A look at lattice parameter a and maximum zone-centre phonon frequency without LO shift in crystals of the CsCl type that contain zinc

Here are 10 crystals of the CsCl type that contain zinc, with their lattice parameter a and maximum zone-centre phonon frequency without LO shift as calculated with optB86b-vdW using VASP 6.6.1.

```
crystal  a (Å)  max. phonon at Γ, no LO shift (cm⁻¹)
ZrZn      3.31                                   177
ZnNi      2.87                                   241
HfZn      3.27                                   165
MnZn      2.96                                   245
ZnCu      2.94                                   199
LiZn      3.07                                   339
YZn       3.54                                   145
ZnAg      3.15                                   152
ZnFe      2.90                                   265
ZnAu      3.16                                   137
```

Looking at lattice parameter a alone, YZn leads with 3.54 Å, and ZnNi trails with 2.87 Å. By and large, the higher the maximum zone-centre phonon frequency without LO shift, the smaller the lattice parameter a. Not every pair fits. With a maximum zone-centre phonon frequency without LO shift of 339 cm⁻¹, LiZn is ahead of ZnNi at 241 cm⁻¹, but its lattice parameter a of 3.07 Å is larger than the 2.87 Å of ZnNi.